## Calculated band gaps for crystals of space group P4_2/mnm

This file holds band gaps for 7 crystals of space group P4_2/mnm. The values come from SCAN calculations run in VASP. The crystal structures were relaxed with PBE before these calculations. Unlike the other values, the mean atomic mass does not come from the calculations. It is fixed by the formula.

| crystal | band gap (eV) | mean atomic mass (u) |
|---|---|---|
| Nb2ZnSe6 | 0.000 | 81 |
| WO2 | 0.000 | 72 |
| HfO2 | 4.244 | 70 |
| ZrO2 | 4.030 | 41 |
| ZnO | 1.064 | 41 |
| GeO2 | 1.717 | 35 |
| VO2 | 0.000 | 28 |

The mean atomic mass does not follow the band gap in any clear way in these data.